# Films that contain thorium: surface energy and mean nearest-neighbour distance

The table below lists the surface energy and mean nearest-neighbour distance of 17 films that contain thorium. All values were calculated with PET-OMat-S in UPET 0.3.1.

| crystal | crystal structure | film | surface energy (J/m²) | mean nearest-neighbour distance (Å) |
|---|---|---|---|---|
| ThWB4(010) | Cmmm | 4.8 Å | 2.14 | 2.047 |
| ThOs2Si2(100) | I4/mmm | 8.4 Å | 2.09 | 2.517 |
| Th2CoN3(100) | Immm | 5.3 Å | 1.92 | 2.078 |
| ThRu2Ge2(100) | I4/mmm | 6.4 Å | 1.79 | 2.581 |
| ThPd2Si2(100) | I4/mmm | 4.2 Å | 1.49 | 2.538 |
| Th3Ge2(101) | P4/mbm | 7.3 Å | 1.35 | 2.925 |
| ThGaRh(10-10) | P-62m | 12.3 Å | 1.27 | 2.752 |
| ThInNi(10-10) | P-62m | 6.3 Å | 1.24 | 2.778 |
| ThPdSn(110) | half-Heusler | 7.1 Å | 1.21 | 2.849 |
| ThAu2Si2(100) | I4/mmm | 6.5 Å | 1.10 | 2.611 |
| Th2Cu(101) | I4/mcm | 6.7 Å | 1.06 | 2.858 |
| ThSiO4(110) | I4_1/amd | 12.6 Å | 1.04 | 1.771 |
| ThN(001) | rock salt | 7.7 Å | 0.98 | 2.531 |
| ThCd2(11-20) | P6/mmm | 5.0 Å | 0.81 | 3.226 |
| Th3Na(111) | Cu3Au type | 14.3 Å | 0.76 | 3.462 |
| ThSbTe(100) | P4/nmm | 8.8 Å | 0.67 | 3.148 |
| ThBi2(100) | P4/nmm | 4.5 Å | 0.63 | 3.137 |

There is a tendency in the table: where the mean nearest-neighbour distance is larger, the surface energy is usually lower. It is a tendency, not a strict law, so some crystals may not follow it. Th3Ge2(101) does not follow this pattern. Its mean nearest-neighbour distance of 2.925 Å is larger than the 2.531 Å of ThN(001), yet its surface energy, 1.35 J/m², is higher than that of ThN(001) (0.98 J/m²).